Films with (110) faces that contain copper: work function, density of states near the Fermi level and maximum atomic spin moment

For 9 films with (110) faces that contain copper, the work function, density of states near the Fermi level and maximum atomic spin moment were calculated with PBE using SIESTA 5.4.2, and the results are collected below.

<table>
<tr><th>crystal</th><th>crystal structure</th><th>film</th><th>work function (eV)</th><th>DOS within 0.2 eV of the Fermi level (states/eV per atom)</th><th>max. spin moment of an atom (μB)</th></tr>
<tr><td>MnAlInCu(110)</td><td>P4mm</td><td>8.4 Å</td><td>4.2</td><td>0.5</td><td>3.49</td></tr>
<tr><td>FeCu3(110)</td><td>P4/mmm</td><td>7.2 Å</td><td>4.3</td><td>0.6</td><td>2.99</td></tr>
<tr><td>TiCoCu2(110)</td><td>Pmmm</td><td>6.5 Å</td><td>4.3</td><td>1.0</td><td>0.96</td></tr>
<tr><td>VAlCoCu(110)</td><td>P4mm</td><td>3.9 Å</td><td>4.3</td><td>1.1</td><td>0.00</td></tr>
<tr><td>Fe3Ni5Cu2(110)</td><td>–</td><td>9 Å, Cu at the surface</td><td>4.4</td><td>0.8</td><td>2.85</td></tr>
<tr><td>Co2CuAg(110)</td><td>P4mm</td><td>5.7 Å</td><td>4.4</td><td>0.8</td><td>1.89</td></tr>
<tr><td>Co2Cu(110)</td><td>I4/mmm</td><td>5.4 Å</td><td>4.4</td><td>0.9</td><td>1.87</td></tr>
<tr><td>MnAlCoCu(110)</td><td>P4mm</td><td>4.2 Å</td><td>4.4</td><td>0.7</td><td>3.68</td></tr>
<tr><td>CoNiCuIr(110)</td><td>Pmm2</td><td>8.5 Å</td><td>4.9</td><td>1.2</td><td>1.77</td></tr>
</table>

The maximum atomic spin moment mostly falls as the density of states near the Fermi level rises. It does not hold for MnAlCoCu(110) and MnAlInCu(110). Here the crystal with the higher density of states near the Fermi level, MnAlCoCu(110) (0.7 states/eV per atom against 0.5 states/eV per atom), is also the one whose maximum atomic spin moment is larger (3.68 μB against 3.49 μB). The largest maximum atomic spin moment belongs to MnAlCoCu(110), and the smallest to VAlCoCu(110). For the 6 crystals that contain cobalt, the mean maximum atomic spin moment is 1.70 μB, while the other crystals average 3.11 μB.